The values in the table were obtained from PET-OMAD-S calculations in UPET and cover the Poisson's ratio, density and linear thermal expansion coefficient at 300 K of 6 crystals of space group R3m.

```
crystal	Poisson's ratio	density (g/cm³)	linear thermal expansion at 300 K (×10⁻⁶/K)
Si3Sn	0.287	3.62	4
Al4SbAs2P	0.282	3.60	5
MgGeN2	0.295	4.33	6
ZnBeS2	0.276	3.45	6
ZnCdSeS	0.334	5.10	7
In2SbP	0.312	5.33	7
```

- The density ranged from 3.45 g/cm³ for ZnBeS2 to 5.33 g/cm³ for In2SbP, so these two crystals had the lowest and the highest density in the set.
- The density and the Poisson's ratio mostly rose together: crystals with a higher density generally showed a higher Poisson's ratio.
- Against this tendency, In2SbP had a higher density than ZnCdSeS (5.33 g/cm³ against 5.10 g/cm³) but a Poisson's ratio that was lower (0.312 against 0.334).